### Minimum direct gaps of crystals that contain bismuth

This table holds the minimum direct gaps that I calculated for 11 crystals that contain bismuth. The calculations were done with r2SCAN in VASP. For the structures, I used those obtained earlier by relaxation with PBE. The mean atomic mass is given by the formula and was not part of the calculations.

```
crystal      structure  minimum direct gap (eV)  mean atomic mass (u)
Sc2AlBiO6           R3                      3.0                    42
Mg3Bi2           P-3m1                      0.3                    98
TaSn2BiO6        Fm-3m                      1.1                    72
Mn2BiBr          P-6m2                      0.7                   100
ScBiN2            C2/m                      1.1                    70
YAl2BiO6         I-42m                      3.1                    45
YBi2ClO4        P4/mmm                      2.0                    76
KTi2BiO6          Amm2                      3.3                    44
CsBiO2            C2/c                      2.7                    93
LiTl2Bi3Se6       C2/m                      1.0                   126
TaBi2PO8            Cm                      3.5                    63
```

On the whole, a higher mean atomic mass goes with a smaller minimum direct gap in this table. An exception is TaBi2PO8: its mean atomic mass (63 u) is higher than that of Sc2AlBiO6 (42 u), yet its minimum direct gap (3.5 eV) is larger than that of Sc2AlBiO6 (3.0 eV). I separated the 7 crystals that contain oxygen from the rest. Their mean minimum direct gap is 2.7 eV, that of the rest 0.8 eV.